**Results for crystals of space group P3m1 that contain antimony: Young's modulus, elastic constant C33 and lattice parameter a**

Listed below are the Young's modulus, elastic constant C33 and lattice parameter a of 6 crystals of space group P3m1 that contain antimony. All values were calculated at the LDA level, with VASP 6.6.1 used throughout.

| crystal | Young's modulus (GPa) | C33 (GPa) | a (Å) |
|---|---|---|---|
| Al2InSb3 | 68.9 | 100 | 4.4121 |
| GaInSbAs | 75.2 | 120 | 4.2614 |
| AlGaSbAs | 90.3 | 135 | 4.1269 |
| Al3SbAsP | 95.5 | 140 | 4.0527 |
| Ga3SbAsP | 103.0 | 147 | 4.0246 |
| B3SbAsP | 273.7 | 337 | 3.4140 |

The lattice parameter a and the elastic constant C33 place the crystals in opposite orders throughout. A mean elastic constant C33 of 208 GPa is obtained for the 3 crystals that contain phosphorus, compared with 118 GPa for the rest. The highest elastic constant C33 in the table is found for B3SbAsP (337 GPa), and the lowest for Al2InSb3 (100 GPa). It should be kept in mind that the synthesis of all these crystals is not demonstrated by such calculations, and some are known only on paper.